This entry records effective electron mass and density of 7 crystals of space group Cmcm that contain oxygen. The values were calculated with PBEsol, using CP2K. The mean atomic mass needed no calculation beyond the formula. Calculations of this kind do not show whether all of these crystals can be made, and some of them exist only on paper.

| crystal | electron mass (mₑ) | density (g/cm³) | mean atomic mass (u) |
|---|---|---|---|
| Sn2Pb3O7 | 1.42 | 8.8 | 80.9 |
| BaSr2O3 | 0.68 | 5.6 | 60.1 |
| BaCaSO | 0.64 | 4.0 | 56.4 |
| BaMgSO | 0.46 | 4.2 | 52.4 |
| Ca3Sn2O7 | 0.40 | 4.8 | 39.1 |
| SnSbClO2 | 0.29 | 5.5 | 61.6 |
| BaCdSO | 0.21 | 5.7 | 74.4 |

In density, the table spanned 4.0 g/cm³ (BaCaSO) to 8.8 g/cm³ (Sn2Pb3O7). A tendency showed between mean atomic mass and density: the two mostly rose together.

The comparison of BaCaSO with Ca3Sn2O7 ran the other way. With 56.4 u against 39.1 u, BaCaSO had the higher mean atomic mass, yet its density of 4.0 g/cm³ was lower than the 4.8 g/cm³ of Ca3Sn2O7. Density is the mean atomic mass divided by the volume per atom. For BaCaSO the volume per atom was 23.38 Å³, against 13.60 Å³ for Ca3Sn2O7, which made BaCaSO less dense despite its heavier atoms. A mean density of 4.6 g/cm³ was found for the 3 crystals that contain sulfur, and of 6.2 g/cm³ for the others.